This table reports the Young's modulus and Debye temperature of 17 crystals that contain copper, calculated with MACE-MPA-0 using MACE.

```
crystal       structure  Young's modulus (GPa)  elastic Debye temperature (K)
CuBiTe2            Pnma                   34.8                            144
CuAg3SO             R3m                   15.2                            117
AlCuRh2            Pmm2                  191.8                            395
InCuPt     half-Heusler                   27.8                            118
CuPdIr4          P4/mmm                  157.6                            253
CoCu             P4/nmm                  171.4                            402
InCuIr4O8         F-43m                   35.9                            161
NiCuAgSn         P2_1/m                   74.0                            229
Cu3AuSn4           P2/m                   59.2                            193
Ni2CuO3            Cmmm                  239.3                            583
TiAlNiCu          F-43m                  157.7                            437
Cu3PO4F3             R3                   27.1                            232
Co2NiCu            Cmmm                  241.3                            480
YZn2Cu          Heusler                   36.4                            180
AlCuW              Imma                  246.3                            405
TiCu               Pmma                   82.5                            298
Al9CuAgIr          P4mm                   49.2                            242
```

The lowest Young's modulus is found for CuAg3SO (15.2 GPa), the highest Young's modulus for AlCuW (246.3 GPa). Crystals with a higher Debye temperature tend to have a higher Young's modulus as well.

Compared with InCuIr4O8, Cu3PO4F3 has a higher Debye temperature (232 K vs. 161 K) and still a lower Young's modulus (27.1 GPa vs. 35.9 GPa), contrary to the trend. Ni2CuO3 and AlCuW provide a further exception: with 583 K, the Debye temperature of Ni2CuO3 is higher than the 405 K of AlCuW, while the Young's modulus of Ni2CuO3, at 239.3 GPa, is lower than that of AlCuW (246.3 GPa). On average, crystals that contain nickel (4 of them) show a Young's modulus of 178.1 GPa, and the others one of 87.3 GPa.